### Calculated band gap and density for crystals of space group C2/m that contain tin

Calculations with PBE in VASP were carried out for 13 crystals of space group C2/m that contain tin, and the resulting band gap and density are tabulated below. Values of the mean atomic mass derive from the formula rather than from the calculations.

```
crystal	band gap (eV)	mean atomic mass (u)	density (g/cm³)
GeSn3	0.000	107.2	6.8
Sn6Se5S	0.000	94.9	5.8
Ge3Sn	0.000	84.1	5.2
SnO	0.000	67.4	5.7
HfMo2SnS8	0.000	62.1	4.7
MnSnS2	0.235	59.4	4.7
Si2Sn	0.261	58.3	3.9
ZnAg2SnO4	0.203	58.0	6.8
Sr2TaSnO6	0.000	57.1	6.6
Ta2NiSnO8	1.309	55.6	6.5
Nb2NiSnO8	1.419	40.9	4.8
Mg2SiSn2O8	2.236	34.0	4.8
V2NiSnO8	1.460	33.9	4.4
```

Where the mean atomic mass is higher, the band gap is usually smaller. This does not hold for MnSnS2 and Sr2TaSnO6. The mean atomic mass of MnSnS2 is higher, 59.4 u against 57.1 u, while its band gap is larger, 0.235 eV against 0.000 eV. For V2NiSnO8 1.460 eV, Nb2NiSnO8 1.419 eV, Ta2NiSnO8 1.309 eV, differing only in one element taken down a group, each step lowers the band gap. For the 3 crystals that contain nickel, the band gap averages 1.396 eV. The remaining crystals average 0.294 eV.